**Calculated band gap and ionisation energy for films with (100) faces**

We start from 16 films with (100) faces. For each of them the table gives the band gap and ionisation energy, calculated at the HSE06@PBE level with GPAW 26.7.0. The structures used here were not relaxed with the same method: they had been relaxed with PBEsol beforehand.

```
crystal            crystal structure                     film  band gap (eV)  ionisation energy (eV)
Al5AsP4(100)                     I-4                   13.1 Å            1.0                   5.496
AlIn2Sb3(100)                  I-4m2                    9.1 Å            1.2                   4.896
Si5Sn(100)                     I-4m2          7.9 Å, H-capped            1.5                   4.827
AlGaAg2As2I2(100)                 C2                   12.3 Å            1.6                   5.447
Hf3Sn2O10(100)                     –   9 Å, Sn at the surface            1.9                   6.740
Nb2SeCO2(100)                   P2_1                    5.4 Å            1.9                   5.512
AlGa2P3(100)                   I-4m2                    7.7 Å            2.0                   5.960
Cd3Te2Se(100)                  I-4m2                    6.8 Å            2.1                   5.712
Zr3S2O4(100)                       –    8 Å, S at the surface            2.5                   7.171
Na2AgH3S3(100)                     –  11 Å, Ag at the surface            2.9                   6.498
NbNO(100)                     I4_1md                    3.9 Å            3.3                   7.525
AlGa3O6(100)                       –  12 Å, Al at the surface            4.3                   8.085
HfSiO4(100)                   Pmn2_1                    4.5 Å            4.7                   7.691
MgTa2O6(100)                P4_2/mnm                    4.7 Å            5.3                   9.312
NaN3(100)                       C2/m                   14.8 Å            5.4                   6.289
MgF2(100)                     rutile                    6.9 Å            8.7                  11.313
```

Compare the ionisation energy with the band gap: where one is higher, the other is usually larger too. Compare NbNO(100) with NaN3(100). Although NbNO(100) has the higher ionisation energy of the two (7.525 eV against 6.289 eV), its band gap of 3.3 eV is smaller than the 5.4 eV of NaN3(100). Hf3Sn2O10(100) and Cd3Te2Se(100) likewise do not follow the pattern, because Hf3Sn2O10(100) combines the higher ionisation energy (6.740 eV versus 5.712 eV) with a band gap that is smaller (1.9 eV versus 2.1 eV). The ionisation energy ranges from 4.827 eV for Si5Sn(100) to 11.313 eV for MgF2(100).